The values in the following table are the effective electron mass, minimum direct gap and effective hole mass of 14 crystals that contain magnesium. I obtained them from PBE+D3(BJ) calculations carried out in CP2K. Before these calculations I relaxed the crystal structures with a different method, PBE. Mean atomic masses are taken from the formula of each crystal. They are not calculated results.

```
crystal     structure  electron mass (mₑ)  minimum direct gap (eV)  mean atomic mass (u)  hole mass (mₑ)
MgCdSn2O6          R3                0.21                     1.68                    47             2.3
K6MgTe4        P6_3mc                0.27                     1.92                    70             0.8
MgZn4CdO6          Cm                0.15                     0.74                    41             0.5
Mg4SiSnO8       F-43m                0.32                     3.17                    27             3.1
Li6MgO4        P6_3mc                0.57                     4.23                    12             1.5
SrMg2As2        P-3m1                0.35                     1.44                    57             0.2
SrMg2Bi2        P-3m1                0.04                     0.55                   111             0.1
MgCd4Se5          R3m                0.08                     0.71                    87             0.2
Mg6SeS5          P3m1                0.25                     2.66                    32             0.7
SrMg2P2         P-3m1                0.38                     2.13                    40             0.3
MgZn2Cd3O6         Cm                0.11                     0.37                    49             0.3
MgZn2CdTe4         Cm                0.09                     1.06                    97             0.2
Ca2MgZn3O6         R3                0.26                     1.72                    33             2.7
Mg3ZnO4          Pmmm                0.29                     3.15                    25             1.4
```

- The largest minimum direct gap in the table belongs to Li6MgO4 (4.23 eV), the smallest to MgZn2Cd3O6 (0.37 eV).
- On the whole, the mean atomic mass is lower where the minimum direct gap is larger.
- The tendency does not hold for K6MgTe4 and MgZn4CdO6: with 1.92 eV the minimum direct gap of K6MgTe4 is larger than the 0.74 eV of MgZn4CdO6, while the mean atomic mass of K6MgTe4, 70 u, is higher than that of MgZn4CdO6, 41 u.
- I compared the 5 crystals that contain cadmium with the remainder. Their mean minimum direct gap is 0.91 eV, that of the others 2.33 eV.